Computed minimum direct gaps in crystals that contain tin

Using FLEUR MaX-R8.1 with PBE, I calculated the minimum direct gaps of 9 crystals that contain tin, as listed below. All structures had been relaxed with PBEsol first, and the calculations here were done on those. The mean atomic mass was derived from the formula rather than from the runs.

| crystal | structure | minimum direct gap (eV) | mean atomic mass (u) |
|---|---|---|---|
| SnS2 | I4/m | 0.3 | 60.94 |
| Cs2SnCl6 | Fm-3m | 2.7 | 66.36 |
| LiAlSn2O6 | R3 | 2.8 | 36.73 |
| TiSnO4 | I4_1/amd | 2.8 | 38.43 |
| SrSnO3 | P4/mbm | 2.4 | 50.87 |
| SnSiO4 | I-4m2 | 2.8 | 35.13 |
| HfTiSn2O6 | P4/mmm | 1.1 | 55.98 |
| Sr2TiSnO6 | I4/m | 3.1 | 43.78 |
| SiSn | P-6m2 | 0.2 | 73.40 |

Of all the crystals in the table, Sr2TiSnO6 came out with the largest minimum direct gap, 3.1 eV, while SiSn came out with the smallest minimum direct gap, 0.2 eV. The minimum direct gap and the mean atomic mass tended to move in opposite directions: where the minimum direct gap was larger, the mean atomic mass was mostly lower.

One exception was Cs2SnCl6: its minimum direct gap was larger than that of HfTiSn2O6 (2.7 eV against 1.1 eV), yet its mean atomic mass was higher (66.36 u against 55.98 u). For the 6 crystals that contain oxygen, the minimum direct gap averaged 2.5 eV, compared with 1.1 eV for the remaining ones.

Some of these crystals exist only on paper, and calculations like these did not tell whether all of them can be made.